Table of density of states near the Fermi level and formation energy for crystals that contain zirconium

We calculated the density of states near the Fermi level and formation energy of 13 crystals that contain zirconium with PBE, using VASP, and collected the results in this table. The mean atomic mass column comes straight from the chemical formula, not from the calculations.

```json
[
  {"crystal": "ZrNb", "structure": "R-3m", "DOS within 0.2 eV of the Fermi level (states/eV per atom)": 1.53, "mean atomic mass (u)": 92.1, "formation energy (eV/atom)": 0.239},
  {"crystal": "ZrNbAu2", "structure": "Amm2", "DOS within 0.2 eV of the Fermi level (states/eV per atom)": 1.13, "mean atomic mass (u)": 144.5, "formation energy (eV/atom)": -0.232},
  {"crystal": "ZrVSi2", "structure": "R-3m", "DOS within 0.2 eV of the Fermi level (states/eV per atom)": 0.84, "mean atomic mass (u)": 49.6, "formation energy (eV/atom)": -0.355},
  {"crystal": "ZrNb2Ru2N5", "structure": "Imm2", "DOS within 0.2 eV of the Fermi level (states/eV per atom)": 0.52, "mean atomic mass (u)": 54.9, "formation energy (eV/atom)": -0.528},
  {"crystal": "ZrVC2", "structure": "C2/m", "DOS within 0.2 eV of the Fermi level (states/eV per atom)": 0.46, "mean atomic mass (u)": 41.5, "formation energy (eV/atom)": -0.562},
  {"crystal": "ZrOs", "structure": "CsCl type", "DOS within 0.2 eV of the Fermi level (states/eV per atom)": 0.20, "mean atomic mass (u)": 140.7, "formation energy (eV/atom)": -0.570},
  {"crystal": "Ba2ZrHfTe6", "structure": "P-3m1", "DOS within 0.2 eV of the Fermi level (states/eV per atom)": 0.36, "mean atomic mass (u)": 131.0, "formation energy (eV/atom)": -1.155},
  {"crystal": "ZrHf4C4N", "structure": "R3m", "DOS within 0.2 eV of the Fermi level (states/eV per atom)": 0.16, "mean atomic mass (u)": 86.7, "formation energy (eV/atom)": -1.186},
  {"crystal": "Zr2InS3", "structure": "P-3m1", "DOS within 0.2 eV of the Fermi level (states/eV per atom)": 0.49, "mean atomic mass (u)": 65.6, "formation energy (eV/atom)": -1.251},
  {"crystal": "ZrHf2C2N", "structure": "I4mm", "DOS within 0.2 eV of the Fermi level (states/eV per atom)": 0.21, "mean atomic mass (u)": 81.0, "formation energy (eV/atom)": -1.283},
  {"crystal": "ZrHf2Nb2N5", "structure": "Imm2", "DOS within 0.2 eV of the Fermi level (states/eV per atom)": 0.40, "mean atomic mass (u)": 70.4, "formation energy (eV/atom)": -1.462},
  {"crystal": "ZrHfTaN3", "structure": "P3m1", "DOS within 0.2 eV of the Fermi level (states/eV per atom)": 0.37, "mean atomic mass (u)": 82.1, "formation energy (eV/atom)": -1.464},
  {"crystal": "ZrTeO4F2", "structure": "Pmmm", "DOS within 0.2 eV of the Fermi level (states/eV per atom)": 0.21, "mean atomic mass (u)": 40.1, "formation energy (eV/atom)": -1.995}
]
```

On the whole, a higher formation energy goes along with a higher density of states near the Fermi level in this table. Compare ZrOs with ZrHf2Nb2N5. Although the formation energy of ZrOs is higher (−0.570 eV/atom against −1.462 eV/atom), its density of states near the Fermi level is lower, at 0.20 states/eV per atom against 0.40 states/eV per atom. On average, the density of states near the Fermi level is 0.90 states/eV per atom for the 4 crystals that contain niobium and 0.37 states/eV per atom for the rest.